### Table of band gaps for crystals that contain tellurium

Listed here are band gaps for 15 crystals that contain tellurium. The values were obtained from calculations with LDA in VASP. Structural relaxation had been carried out separately, with r2SCAN, prior to these calculations. No calculation is involved in the mean atomic mass, which is fixed by the formula. Some of these crystals exist only on paper, and whether all of them can be made is not shown by calculations of this kind.

```
crystal,structure,band gap (eV),mean atomic mass (u)
Ti2Te3,P-31c,0.000,96
In2TeS,Ima2,0.000,97
Sb3Te2,R-3m,0.000,124
NbBiTe4,Imma,0.000,135
Ge4SnTe2S3,I4mm,0.000,76
ZnCu2GeTe4,Ama2,0.000,97
Cd4TeS3,R-3m,0.000,84
Pb4Te3Se,P4/mmm,0.301,161
Ge3Sb2Te3S3,Cm,0.344,85
ZnCd2Te2Se,Imm2,0.350,104
GeSnTe2,Cm,0.378,112
CdPb4Te4S,R3m,0.528,148
Ga7Te10,R32,0.804,104
Mg2Zn2CdTe5,Imm2,1.193,93
K2TeO3,P-3,3.448,42
```

No clear relation between the mean atomic mass and the band gap is seen in this table.